# Crystals that contain bromine: electronic permittivity and volume per atom

Here are 11 crystals that contain bromine, with their electronic permittivity and volume per atom as calculated with PBEsol using the unnamed plane-wave code.

| crystal | structure | electronic relative permittivity | volume per atom (Å³) |
|---|---|---|---|
| Cu5BrCl4 | I4/mmm | 7.568 | 16.25 |
| Ca2AuBrO2 | R-3m | 4.441 | 19.36 |
| Ac4BrCl3O4 | I4mm | 4.264 | 21.23 |
| Cs4Sn4BrCl11 | Pm | 3.840 | 31.40 |
| Cs2ZrBr6 | Fm-3m | 3.637 | 34.95 |
| NaLi5CdBr8 | Immm | 3.598 | 22.60 |
| Li6BrClO2 | P4/mmm | 3.464 | 11.76 |
| Li4Br3Cl | Pm-3m | 3.433 | 18.97 |
| Li4BrCl3 | Pm-3m | 3.184 | 17.19 |
| KBrO3 | R3m | 2.988 | 16.77 |
| Rb4Br3Cl | Im-3m | 2.935 | 32.76 |

Looking at volume per atom alone, Cs2ZrBr6 leads with 34.95 Å³, and Li6BrClO2 trails with 11.76 Å³. As for volume per atom and electronic permittivity, the table gives no sign that one tracks the other. The 4 crystals that contain oxygen have a mean volume per atom of 17.28 Å³, the others one of 24.87 Å³.